## Computed minimum direct gap, ionisation energy and electron affinity of selected films with (100) faces

Calculated values of minimum direct gap, ionisation energy and electron affinity are given below for 12 films with (100) faces. All were obtained with PW91 in SIESTA 5.4.2. The crystal structures had been relaxed beforehand with PBE.

| crystal | crystal structure | film | minimum direct gap (eV) | ionisation energy (eV) | electron affinity (eV) |
|---|---|---|---|---|---|
| Ga2InN3(100) | Cmc2_1 | 5.0 Å | 1.1 | 5.9 | 4.747 |
| Si2PbC3(100) | Imm2 | 6.5 Å | 0.6 | 4.9 | 4.679 |
| GaTlTeSe(100) | P4/mbm | 8.5 Å | 1.0 | 5.5 | 4.658 |
| GaCuS2(100) | Pmn2_1 | 5.7 Å | 1.1 | 5.4 | 4.363 |
| Mg5ZnO6(100) | C2/m | 4.5 Å | 0.6 | 3.6 | 3.059 |
| HfO2(100) | Pca2_1 | 5.3 Å | 4.0 | 7.1 | 3.058 |
| SiGe2(100) | Pmn2_1 | 4.0 Å, H-capped | 2.2 | 5.0 | 2.893 |
| CaMg2Sn2S5(100) | I4/mmm | 4.0 Å | 2.3 | 5.0 | 2.804 |
| KAlF4(100) | I-4m2 | 14.6 Å | 6.2 | 8.8 | 2.702 |
| BaLi2Si(100) | Pmmn | 9.3 Å | 0.5 | 2.4 | 2.002 |
| LaAlO3(100) | I4/mcm | 5.4 Å | 3.8 | 5.6 | 1.921 |
| CsClO3(100) | Pmn2_1 | 9.8 Å | 5.2 | 5.9 | 0.760 |

A general tendency is seen: as the ionisation energy becomes higher, the minimum direct gap mostly becomes larger too. One departure from this is found for Ga2InN3(100) compared with CaMg2Sn2S5(100). The ionisation energy is higher for Ga2InN3(100) (5.9 eV against 5.0 eV), but the minimum direct gap is smaller (1.1 eV against 2.3 eV).

Another exception is given by GaTlTeSe(100) and SiGe2(100). Although GaTlTeSe(100) has a higher ionisation energy than SiGe2(100), 5.5 eV versus 5.0 eV, a minimum direct gap of 1.0 eV is computed for it, which is smaller than the 2.2 eV of SiGe2(100). The 3 crystals that contain gallium have a mean minimum direct gap of 1.1 eV, the others one of 2.8 eV.